Calculated surface energy and work function of films with (100) faces

We ran r2SCAN calculations in VASP on 8 films with (100) faces and collected their surface energy and work function in the table below.

| crystal | crystal structure | film | surface energy (J/m²) | work function (eV) |
|---|---|---|---|---|
| OsS2(100) | Pnnm | 13.5 Å | 2.22 | 4.93 |
| AgAu3(100) | I4/mmm | 8.1 Å | 1.05 | 4.80 |
| SrCu2O3(100) | Cmmm | 5.9 Å | 1.02 | 4.00 |
| AlCu(100) | C2/m | 7.6 Å | 1.41 | 4.59 |
| SnPb2Se3(100) | Immm | 10.7 Å | 0.45 | 4.13 |
| Ta8Pt(100) | I4/mmm | 4.8 Å | 3.24 | 3.68 |
| InSnBi(100) | I4mm | 9.0 Å | 0.33 | 4.08 |
| MgZnCdO3(100) | P2_1/m | 16.4 Å | 2.02 | 5.00 |

No crystal in the table has a work function above that of MgZnCdO3(100) (5.00 eV) or below that of Ta8Pt(100) (3.68 eV). Knowing the work function of a crystal here does not tell you much about its surface energy.